### Elastic constant C44, elastic constant C11 and band gap of crystals of space group R-3m that contain oxygen, calculated

This memo covers 9 crystals of space group R-3m that contain oxygen. For each, elastic constant C44, elastic constant C11 and band gap were calculated with LDA, using SIESTA.

| crystal | C44 (GPa) | C11 (GPa) | band gap (eV) |
|---|---|---|---|
| Na3LiO2 | 2 | 58.79 | 1.07 |
| LiIn3O2 | 4 | 67.94 | 0.00 |
| LiAu3O2 | 7 | 122.68 | 1.01 |
| LiCu3O2 | 5 | 124.53 | 1.31 |
| YAgO2 | 10 | 179.47 | 2.61 |
| InAgO2 | 7 | 183.42 | 0.32 |
| InAuO2 | 13 | 186.81 | 0.00 |
| CuPdO2 | 39 | 224.13 | 0.00 |
| Mg2ZnCdO4 | 89 | 307.82 | 2.01 |

The trend is positive. Crystals whose elastic constant C11 is higher usually show a higher elastic constant C44. LiCu3O2 and LiAu3O2 do not fit. With 124.53 GPa against 122.68 GPa, LiCu3O2 has the higher elastic constant C11. Its elastic constant C44, 5 GPa, is nonetheless lower than that of LiAu3O2, 7 GPa.